# Calculated values of elastic constant C13, linear thermal expansion coefficient at 300 K, elastic constant C44 and elastic constant C12 for crystals that contain nickel

For 9 crystals that contain nickel, the elastic constant C13, linear thermal expansion coefficient at 300 K, elastic constant C44 and elastic constant C12 were calculated with PET-OMAD-S using UPET 0.3.1. The results are given in the table below.

| crystal | C13 (GPa) | linear thermal expansion at 300 K (×10⁻⁶/K) | C44 (GPa) | C12 (GPa) |
|---|---|---|---|---|
| Al3Ni2 (P-3m1) | 64 | 11.05 | 88.1 | 82 |
| NiSb (NiAs type) | 88 | 16.06 | 64.4 | 75 |
| NiRu3 (P-6m2) | 176 | 7.11 | 117.3 | 188 |
| AlNiCu (P3m1) | 78 | 14.36 | 56.2 | 103 |
| AlNi (R-3m) | 71 | 13.57 | 57.1 | 96 |
| Al3NiIrRu (P4mm) | 126 | 9.18 | 115.4 | 147 |
| Ni4Si3Ge (R3) | 142 | 14.83 | 25.7 | 136 |
| NiIrRu2 (P-6m2) | 183 | 6.87 | 114.7 | 197 |
| ZnNi (P4/mmm) | 138 | 11.57 | 110.8 | 95 |

Of the crystals in the table, NiSb had the largest linear thermal expansion coefficient at 300 K (16.06 ×10⁻⁶/K) and NiIrRu2 the smallest linear thermal expansion coefficient at 300 K (6.87 ×10⁻⁶/K). On the whole, the linear thermal expansion coefficient at 300 K and the elastic constant C44 moved in opposite directions: crystals whose linear thermal expansion coefficient at 300 K was larger mostly had a lower elastic constant C44. For NiSb and AlNiCu, the relation was reversed: NiSb had the larger linear thermal expansion coefficient at 300 K (16.06 ×10⁻⁶/K, compared with 14.36 ×10⁻⁶/K), yet its elastic constant C44 (64.4 GPa) was higher than that of AlNiCu (56.2 GPa).